**Table of c-axis lattice thermal conductivity at 300 K, longitudinal speed of sound, elastic constant C44 and Poisson's ratio for crystals of space group P3m1 that contain selenium**

Here we look at 11 crystals of space group P3m1 that contain selenium. The table shows their c-axis lattice thermal conductivity at 300 K, longitudinal speed of sound, elastic constant C44 and Poisson's ratio. We calculated these values with PET-OMat-S, using UPET 0.3.1.

| crystal | c-axis lattice thermal conductivity at 300 K (W/(m K)) | longitudinal speed of sound (km/s) | C44 (GPa) | Poisson's ratio |
|---|---|---|---|---|
| Cd3HgTe2Se2 | 1.01 | 3.1 | 13 | 0.34 |
| BeCd5Te4Se2 | 2.34 | 3.3 | 14 | 0.33 |
| ZnCd3Te2Se2 | 4.40 | 3.4 | 14 | 0.33 |
| Cd2SeS | 10.22 | 3.8 | 14 | 0.35 |
| Zn2Cd2Te3Se | 1.66 | 3.3 | 14 | 0.32 |
| MgCdSeS | 8.90 | 4.2 | 15 | 0.34 |
| Mg2SeS | 13.01 | 5.2 | 15 | 0.35 |
| ZnCdSeS | 8.67 | 4.1 | 19 | 0.32 |
| MgZn2SeS2 | 9.38 | 5.0 | 20 | 0.32 |
| MgZn5Se2S4 | 8.01 | 4.9 | 23 | 0.30 |
| Zn5CdSe2S4 | 6.47 | 4.6 | 24 | 0.30 |

- There is a tendency in the table. Crystals with a higher longitudinal speed of sound generally show a higher c-axis lattice thermal conductivity at 300 K. It holds for most crystals, but not necessarily for all.
- Be careful with this trend. For MgZn5Se2S4, the longitudinal speed of sound is 4.9 km/s and the c-axis lattice thermal conductivity at 300 K is 8.01 W/(m K). For Cd2SeS, the longitudinal speed of sound is 3.8 km/s and the c-axis lattice thermal conductivity at 300 K is 10.22 W/(m K). Here the higher longitudinal speed of sound comes with a c-axis lattice thermal conductivity at 300 K that is lower.
- Now split the table into two groups. 7 crystals contain sulfur. Their mean c-axis lattice thermal conductivity at 300 K is 9.24 W/(m K). The remaining crystals have a mean c-axis lattice thermal conductivity at 300 K of 2.35 W/(m K).